Calculations with PBEsol in VASP were carried out for 13 point defects in crystals that contain nickel, and the resulting density of states near the Fermi level and change in volume per atom are tabulated below.

<table>
<tr><th>crystal</th><th>crystal structure</th><th>defect</th><th>DOS within 0.4 eV of the Fermi level (states/eV per atom)</th><th>change in volume (%)</th></tr>
<tr><td>NiPd</td><td>R-3m</td><td>12.5% Co</td><td>1.426</td><td>0.02</td></tr>
<tr><td>MnFeNi</td><td>P3m1</td><td>11.1% Cr</td><td>1.369</td><td>0.42</td></tr>
<tr><td>FeNi3Pt2</td><td>P4/mmm</td><td>25% Ag</td><td>1.206</td><td>0.68</td></tr>
<tr><td>Mn2Ni5Pt</td><td>P4/mmm</td><td>10% Cu</td><td>1.010</td><td>0.52</td></tr>
<tr><td>ZrZnNi4</td><td>F-43m</td><td>Sc-doped, cell of 24 atoms</td><td>0.674</td><td>−0.27</td></tr>
<tr><td>Al3Ni2</td><td>R-3m</td><td>25% Cu</td><td>0.593</td><td>1.13</td></tr>
<tr><td>In2Ni</td><td>I4/mcm</td><td>Co-doped, cell of 24 atoms</td><td>0.522</td><td>−0.11</td></tr>
<tr><td>Al6Ni3PtRu2</td><td>P4/mmm</td><td>Ag-doped, cell of 48 atoms</td><td>0.399</td><td>0.55</td></tr>
<tr><td>SrHfNi2Bi2</td><td>R3m</td><td>25% Al</td><td>0.384</td><td>7.81</td></tr>
<tr><td>Al6Ni5Rh</td><td>P4/mmm</td><td>8.33% Si</td><td>0.382</td><td>−0.73</td></tr>
<tr><td>Zn6Ni5Au</td><td>Pmmm</td><td>Pd-doped, cell of 24 atoms</td><td>0.343</td><td>1.72</td></tr>
<tr><td>Ni3IrSi2Ge2</td><td>Pm</td><td>12.5% As</td><td>0.312</td><td>0.69</td></tr>
<tr><td>CoNi3Si8</td><td>Cmmm</td><td>Mn-doped, cell of 24 atoms</td><td>0.254</td><td>0.01</td></tr>
</table>

The change in volume per atom and the density of states near the Fermi level appear to vary independently of each other in this set. The largest change in volume per atom in the table is found for SrHfNi2Bi2 with 25% Al, at 7.81 %, and the smallest change in volume per atom for Al6Ni5Rh with 8.33% Si, at −0.73 %.